Using ABINIT at the LDA level, we calculated the lattice parameter a and band gap of 7 crystals of space group P4/mmm that contain oxygen. The values are listed below. The mean atomic mass needs no calculation, since it follows from the formula alone.

```
crystal    mean atomic mass (u)  a (Å)  band gap (eV)
LiInO                     45.92   2.93           0.00
SrHf2ZnO6                 60.60   4.02           0.40
HfPbSO2                   89.95   4.05           1.24
TiOF2                     25.47   3.85           2.15
SrHf2PbO6                 74.78   4.05           3.31
BaSrHf2O6                 67.79   4.08           3.65
SrCaHf2O6                 58.07   4.03           3.70
```

Of the crystals in the table, BaSrHf2O6 has the largest lattice parameter a (4.08 Å) and LiInO the smallest lattice parameter a (2.93 Å). There is a general tendency for the mean atomic mass to rise with the lattice parameter a: a larger lattice parameter a mostly goes with a higher mean atomic mass. Compare BaSrHf2O6 with HfPbSO2: BaSrHf2O6 has the larger lattice parameter a (4.08 Å against 4.05 Å) but the lower mean atomic mass (67.79 u against 89.95 u). Compare HfPbSO2 and SrCaHf2O6. Their lattice parameters a are close, 4.05 Å and 4.03 Å, yet their mean atomic masses are not: 89.95 u for HfPbSO2 against 58.07 u for SrCaHf2O6.

Bear in mind that LDA tends to give band gaps below the measured values. These results do not show whether each crystal can be made, and a number of them are purely hypothetical.